The table below gives the volume per atom and minimum direct gap of 10 crystals of space group Pmm2. I calculated all values with r2SCAN in the unnamed plane-wave code.

| crystal | volume per atom (Å³) | minimum direct gap (eV) |
|---|---|---|
| ZrHf3O8 | 11.142 | 5.09 |
| Sc3InN4 | 13.716 | 1.85 |
| TaPb2BiO6 | 16.877 | 2.02 |
| B2SbAs | 15.834 | 0.80 |
| AlInSbAs | 28.731 | 0.57 |
| Ca2TaBiO6 | 16.405 | 2.37 |
| SrHf2PbO6 | 14.168 | 3.95 |
| Ba2SrZr3O9 | 14.672 | 4.04 |
| AlGaIn2AsP3 | 23.541 | 1.47 |
| Al2GaInSb4 | 30.617 | 0.92 |

Where one crystal has a larger volume per atom than another, its minimum direct gap is in most cases smaller. The tendency does not hold for TaPb2BiO6 and B2SbAs. The volume per atom is 16.877 Å³ for TaPb2BiO6 and 15.834 Å³ for B2SbAs, so it is larger for TaPb2BiO6, whereas the minimum direct gap of TaPb2BiO6 (2.02 eV) is larger than that of B2SbAs (0.80 eV).

Taking the 3 crystals that contain aluminium as a group, I obtain a mean volume per atom of 27.630 Å³, against 14.688 Å³ for all other entries. Among these crystals, the volume per atom reaches its maximum of 30.617 Å³ for Al2GaInSb4 and its minimum of 11.142 Å³ for ZrHf3O8.